Using SevenNet at the SevenNet-0 level, we calculated the maximum zone-centre phonon frequency without LO shift and mean nearest-neighbour distance of 9 crystals that contain tin. The results are tabulated below. Note on the mean atomic mass: it follows from the composition and is not an output of the calculations.

| crystal | structure | mean atomic mass (u) | max. phonon at Γ, no LO shift (cm⁻¹) | mean nearest-neighbour distance (Å) |
|---|---|---|---|---|
| ZrGe2SnO6 | I4mm | 45.12 | 852.2 | 2.06 |
| WSnO5 | Amm2 | 54.65 | 850.6 | 1.93 |
| ScNbSn2O6 | P4/mmm | 47.13 | 709.0 | 2.16 |
| MgIn2SnO6 | P-6m2 | 46.86 | 691.6 | 2.05 |
| Si5Sn2C | Cmm2 | 48.73 | 592.7 | 2.19 |
| Si6GeSn | P-42m | 44.98 | 400.3 | 2.40 |
| FeSnF4 | Cmmm | 41.76 | 399.7 | 2.13 |
| TiMo2SnSe8 | C2/m | 82.52 | 236.0 | 2.57 |
| CuAu3Sn4 | C2/m | 141.16 | 145.9 | 2.76 |

The mean nearest-neighbour distance and the maximum zone-centre phonon frequency without LO shift broadly move in opposite directions: crystals with a larger mean nearest-neighbour distance mostly show a lower maximum zone-centre phonon frequency without LO shift. Si5Sn2C and FeSnF4 go against this tendency. Si5Sn2C has the larger mean nearest-neighbour distance (2.19 Å against 2.13 Å), yet its maximum zone-centre phonon frequency without LO shift is higher (592.7 cm⁻¹ against 399.7 cm⁻¹). For the 4 entries that contain oxygen, the mean maximum zone-centre phonon frequency without LO shift comes to 775.9 cm⁻¹. For all other entries it is 354.9 cm⁻¹.